Defect formation energy and maximum shift of a host atom in a set of point defects in crystals that contain antimony

This section reports calculated values of the defect formation energy and maximum shift of a host atom for 8 point defects in crystals that contain antimony. All calculations were carried out in VASP at the r2SCAN level.

```json
[
  {"crystal": "Al4Sb2AsP", "crystal structure": "Pm", "defect": "P vacancy, cell of 31 atoms", "defect formation energy (eV)": 4.110, "max. shift of a host atom (Å)": 1.0},
  {"crystal": "AlGa2Sb3", "crystal structure": "P3m1", "defect": "Sb vacancy (next to 3 Al and 1 Ga), cell of 23 atoms", "defect formation energy (eV)": 3.563, "max. shift of a host atom (Å)": 0.8},
  {"crystal": "In4SbP3", "crystal structure": "P-43m", "defect": "In vacancy, cell of 31 atoms", "defect formation energy (eV)": 3.201, "max. shift of a host atom (Å)": 2.3},
  {"crystal": "GaBSb2", "crystal structure": "P-4m2", "defect": "Sb interstitial, cell of 33 atoms", "defect formation energy (eV)": 3.200, "max. shift of a host atom (Å)": 1.5},
  {"crystal": "BiSbS3", "crystal structure": "–", "defect": "Sb vacancy, sheet, cell of 19 atoms", "defect formation energy (eV)": 3.123, "max. shift of a host atom (Å)": 0.6},
  {"crystal": "NaSbTe2", "crystal structure": "R-3m", "defect": "Te-on-Na antisite, cell of 28 atoms", "defect formation energy (eV)": 2.498, "max. shift of a host atom (Å)": 0.1},
  {"crystal": "GaIn4Sb3As2", "crystal structure": "R3m", "defect": "In-on-As antisite (site 2 of 2), cell of 30 atoms", "defect formation energy (eV)": 1.897, "max. shift of a host atom (Å)": 0.1},
  {"crystal": "NiSbS", "crystal structure": "P2_13", "defect": "Sb-on-S antisite, cell of 24 atoms", "defect formation energy (eV)": 1.186, "max. shift of a host atom (Å)": 0.2}
]
```

In general, the defect formation energy is higher where the maximum shift of a host atom is larger. A counterexample is provided by the In vacancy in In4SbP3 and the P vacancy in Al4Sb2AsP. The former has the larger maximum shift of a host atom, 2.3 Å as opposed to 1.0 Å, but the lower defect formation energy, 3.201 eV as opposed to 4.110 eV. The defect energies are given for neutral defects, with atoms exchanged with the pure elements.